We report the elastic constant C11, elastic constant C13 and minimum optical phonon frequency of 11 crystals that contain bromine. The values were obtained from PET-OMAD-S calculations in UPET.

```json
[
  {"crystal": "Ag3BrCl2 (I4/mmm)", "C11 (GPa)": 64, "C13 (GPa)": 43, "min. optical phonon at Γ (cm⁻¹)": 21},
  {"crystal": "Ca6P3Br2Cl (P31m)", "C11 (GPa)": 62, "C13 (GPa)": 23, "min. optical phonon at Γ (cm⁻¹)": 71},
  {"crystal": "ZnHgAsBr (R3m)", "C11 (GPa)": 67, "C13 (GPa)": 20, "min. optical phonon at Γ (cm⁻¹)": 15},
  {"crystal": "Cs2CuAsBr6 (P4/mmm)", "C11 (GPa)": 60, "C13 (GPa)": 18, "min. optical phonon at Γ (cm⁻¹)": 38},
  {"crystal": "Cs2AuPBr6 (P4/mmm)", "C11 (GPa)": 69, "C13 (GPa)": 15, "min. optical phonon at Γ (cm⁻¹)": -74},
  {"crystal": "K5Br2Cl3 (R-3m)", "C11 (GPa)": 29, "C13 (GPa)": 14, "min. optical phonon at Γ (cm⁻¹)": 38},
  {"crystal": "Cu2HgBr4 (I-42m)", "C11 (GPa)": 24, "C13 (GPa)": 14, "min. optical phonon at Γ (cm⁻¹)": 32},
  {"crystal": "KBrF4 (I4/mcm)", "C11 (GPa)": 29, "C13 (GPa)": 13, "min. optical phonon at Γ (cm⁻¹)": 65},
  {"crystal": "K2PdBr4 (P4/mmm)", "C11 (GPa)": 26, "C13 (GPa)": 6, "min. optical phonon at Γ (cm⁻¹)": 48},
  {"crystal": "HgPbAsBr (R3m)", "C11 (GPa)": 31, "C13 (GPa)": 4, "min. optical phonon at Γ (cm⁻¹)": 21},
  {"crystal": "Cs3Rb2I3Br2 (I4/mmm)", "C11 (GPa)": 17, "C13 (GPa)": 3, "min. optical phonon at Γ (cm⁻¹)": 12}
]
```

Across the table, the elastic constant C11 spans from 17 GPa for Cs3Rb2I3Br2 up to 69 GPa for Cs2AuPBr6. The elastic constant C13 mostly increases with the elastic constant C11, so a higher elastic constant C11 usually means a higher elastic constant C13. A departure from this pattern appears for HgPbAsBr and Cu2HgBr4. The elastic constant C11 is higher for HgPbAsBr (31 GPa) than for Cu2HgBr4 (24 GPa), yet the elastic constant C13 is lower for HgPbAsBr (4 GPa) than for Cu2HgBr4 (14 GPa). A mean elastic constant C11 of 28 GPa is found for the 3 crystals that contain potassium, while the other crystals average 49 GPa. A negative value in the phonon table stands for an imaginary frequency. Such a mode signals that this form of the structure is not stable.